Using SevenNet 0.13.0 and SevenNet-l3i5, the outward shift of the neighbours and defect formation energy were calculated for 8 point defects in crystals that contain mercury. The results are tabulated below.

| crystal | crystal structure | defect | mean outward shift of neighbours (Å) | defect formation energy (eV) |
|---|---|---|---|---|
| HgPd | P4/mmm | Pd-on-Hg antisite, cell of 32 atoms | −0.03 | −0.4 |
| InHg | R-3m | Hg vacancy, cell of 31 atoms | 0.04 | 0.1 |
| Cd2Hg3Te3Se2 | Cm | Hg vacancy (site 3 of 3), cell of 29 atoms | −0.30 | 0.9 |
| MgZn3HgS5 | R3m | S vacancy (next to 3 Hg and 1 Zn), cell of 29 atoms | −0.34 | 1.0 |
| Hg2SeS | P3m1 | Hg vacancy (next to 1 S and 3 Se), cell of 35 atoms | −0.28 | 1.2 |
| CdHg2Se3 | P3m1 | Hg vacancy (site 1 of 2), cell of 23 atoms | −0.22 | 1.4 |
| ZnHgS2 | R3m | Hg vacancy, cell of 27 atoms | −0.25 | 1.6 |
| Mg3Zn3CdHg5S12 | P31m | Hg vacancy (site 2 of 3), cell of 23 atoms | −0.16 | 2.0 |

In this set of crystals, the outward shift of the neighbours shows no clear dependence on the defect formation energy. Averaged over the 4 crystals that contain sulfur, the defect formation energy is 1.4 eV. The remaining crystals average 0.5 eV. Among the crystals listed, the Hg vacancy in Mg3Zn3CdHg5S12 has the highest defect formation energy, at 2.0 eV, while the Pd-on-Hg antisite in HgPd has the lowest, at −0.4 eV.